## Aluminium interstitials and their calculated gap between filled and empty levels and maximum atomic spin moment

The gap between filled and empty levels and maximum atomic spin moment of 7 aluminium interstitials were calculated with PBEsol, using VASP, and are collected in the table.

| crystal | crystal structure | defect | gap between filled and empty levels (eV) | max. spin moment of an atom (μB) |
|---|---|---|---|---|
| GaAlN2 | P3m1 | Al interstitial, cell of 37 atoms | 0.24 | 0.21 |
| AlGaO3 | R-3 | Al interstitial, cell of 41 atoms | 0.12 | 0.22 |
| KAlSiO4 | P6_3 | Al interstitial, cell of 43 atoms | 1.02 | 0.26 |
| AlGa2N3 | Cm | Al interstitial, cell of 37 atoms | 0.07 | 0.21 |
| Al4AsP3 | R3m | Al interstitial, cell of 49 atoms | 0.00 | 0.06 |
| AlF3 | R-3c | Al interstitial, cell of 33 atoms | 0.70 | 0.12 |
| MnZnAl4Te8 | C2 | Al interstitial, cell of 29 atoms | 0.00 | 3.98 |

The table reveals no consistent connection between gap between filled and empty levels and maximum atomic spin moment.